I ran r2SCAN calculations in GPAW for 8 crystals of two elements and collected their minimum direct gaps in the table below. Before these calculations I had relaxed all crystal structures with rev-vdW-DF2. Unlike the other columns, the mean atomic mass follows directly from the formula.

```
crystal            minimum direct gap (eV)  mean atomic mass (u)
GeTe (wurtzite)                       1.00                   100
GeSe (wurtzite)                       1.31                    76
PbS (Cmcm)                            1.40                   120
SnS2 (P6_3mc)                         1.74                    61
BN (P6_3/mmc)                         4.13                    12
GeF2 (P2_12_12_1)                     4.80                    37
BN (NiAs type)                        5.58                    12
BN (rock salt)                        6.49                    12
```

I get the largest minimum direct gap for BN (rock salt), at 6.49 eV, and the smallest minimum direct gap for GeTe, at 1.00 eV. On the whole, the minimum direct gap is smaller where the mean atomic mass is higher.

An exception is PbS: its mean atomic mass is higher than that of GeTe (120 u against 100 u), yet its minimum direct gap is larger (1.40 eV against 1.00 eV). Mean minimum direct gap: 5.40 eV for the 3 crystals that contain boron, 2.05 eV for the others.